Mean nearest-neighbour distance, Drude plasma energy, electron–phonon coupling constant and phonon-limited resistivity at 300 K for a set of crystals that contain rhodium

For 9 crystals that contain rhodium, we collect here the mean nearest-neighbour distance, Drude plasma energy, electron–phonon coupling constant and phonon-limited resistivity at 300 K as obtained from PBEsol calculations carried out in the unnamed code.

```
crystal  structure  mean nearest-neighbour distance (Å)  Drude plasma energy (eV)  electron–phonon coupling λ  resistivity from phonons at 300 K (μΩ cm)
RhRu          R-3m                                2.660                     9.324                        0.46                                       6.03
RhRu2    CdI2 type                                2.628                     8.813                        0.57                                       8.49
Cu2Rh    CdI2 type                                2.534                     6.621                        0.26                                       8.87
TaRhRu2     P4/mmm                                2.714                     7.080                        0.53                                      10.88
AlCuRh2     P4/mmm                                2.552                     4.792                        0.28                                      14.53
Al4CuRh       I422                                2.537                     6.312                        0.57                                      15.76
YRh2Si2     I4/mmm                                2.517                     4.277                        0.29                                      17.31
LuRh3B       Pm-3m                                2.231                     3.796                        0.25                                      21.59
CaRh2P2     I4/mmm                                2.449                     3.039                        0.52                                      54.54
```

In terms of mean nearest-neighbour distance, the table spans from LuRh3B, at 2.231 Å, up to TaRhRu2, at 2.714 Å. In most cases, a crystal with a higher Drude plasma energy than another also has a larger mean nearest-neighbour distance. An example of an exception is provided by Cu2Rh and AlCuRh2. The Drude plasma energy is higher for Cu2Rh (6.621 eV) than for AlCuRh2 (4.792 eV), but the mean nearest-neighbour distance is smaller for Cu2Rh, at 2.534 Å against 2.552 Å.